Computed values of lattice parameter c, density and volume per atom for crystals of space group I4/m

This table presents the lattice parameter c, density and volume per atom of 9 crystals of space group I4/m. The values were computed with LDA+U using SIESTA. Whether each of these crystals can actually be made is not settled by such calculations, and some are known only on paper.

| crystal | c (Å) | density (g/cm³) | volume per atom (Å³) |
|---|---|---|---|
| Sr2ZrSnO6 | 8.23 | 6.037 | 13.2 |
| Sr2HfSnO6 | 8.19 | 7.221 | 13.1 |
| Sr2TiPbO6 | 8.24 | 6.738 | 13.0 |
| ZrTiPb2O6 | 8.09 | 8.427 | 12.8 |
| HfTiPb2O6 | 8.04 | 9.679 | 12.6 |
| Sr2ZrTiO6 | 8.05 | 5.453 | 12.5 |
| Sr2TiSnO6 | 8.03 | 5.878 | 12.4 |
| Sr2HfTiO6 | 8.00 | 6.696 | 12.3 |
| Ca2TiPbO6 | 8.11 | 5.832 | 12.3 |

At the upper end of the range of lattice parameters c stands Sr2TiPbO6 with 8.24 Å, and at the lower end Sr2HfTiO6 with 8.00 Å. As a rule, those crystals whose volume per atom is larger also have a lattice parameter c that is larger. Not every pair follows the trend. HfTiPb2O6, whose volume per atom is larger than that of Ca2TiPbO6 (12.6 Å³ versus 12.3 Å³), has a lattice parameter c of 8.04 Å, which is smaller than the 8.11 Å found for Ca2TiPbO6.